**Films with (11-20) faces: calculated electron affinity, ionisation energy and band gap**

In the table, calculated values of the electron affinity, ionisation energy and band gap are given for 8 films with (11-20) faces. The calculations were performed with VASP at the HSEsol level. Structural relaxation had been performed with r2SCAN before the calculations reported here.

| crystal | crystal structure | film | electron affinity (eV) | ionisation energy (eV) | band gap (eV) |
|---|---|---|---|---|---|
| RbSbF6(11-20) | R-3 | 7.7 Å | 3.79 | 11.51 | 7.73 |
| CdO(11-20) | wurtzite | 3.6 Å | 4.25 | 6.63 | 2.38 |
| ZnSiN2(11-20) | P3m1 | 6.1 Å | 3.62 | 6.18 | 2.56 |
| InCdSbS(11-20) | R3m | 8.8 Å | 3.76 | 5.52 | 1.76 |
| B3SbAs2(11-20) | P3m1 | 7.0 Å | 4.46 | 5.51 | 1.05 |
| Si2Ge(11-20) | P3m1 | 3.9 Å, H-capped | 2.66 | 5.49 | 2.83 |
| Si5Sn(11-20) | P3m1 | 6.0 Å, H-capped | 3.21 | 5.28 | 2.07 |
| NaBeAs(11-20) | P6_3/mmc | 3.8 Å | 2.33 | 4.65 | 2.31 |

The extremes of the electron affinity are given by B3SbAs2(11-20) with 4.46 eV at the upper end and by NaBeAs(11-20) with 2.33 eV at the lower end. The electron affinity and the ionisation energy are found to rise together in most cases. B3SbAs2(11-20) goes against this: its electron affinity is larger than that of RbSbF6(11-20) (4.46 eV against 3.79 eV), yet its ionisation energy is lower (5.51 eV against 11.51 eV). A pair with closely matching electron affinities is formed by RbSbF6(11-20) (3.79 eV) and InCdSbS(11-20) (3.76 eV). Their ionisation energies are nevertheless clearly apart, at 11.51 eV and 5.52 eV.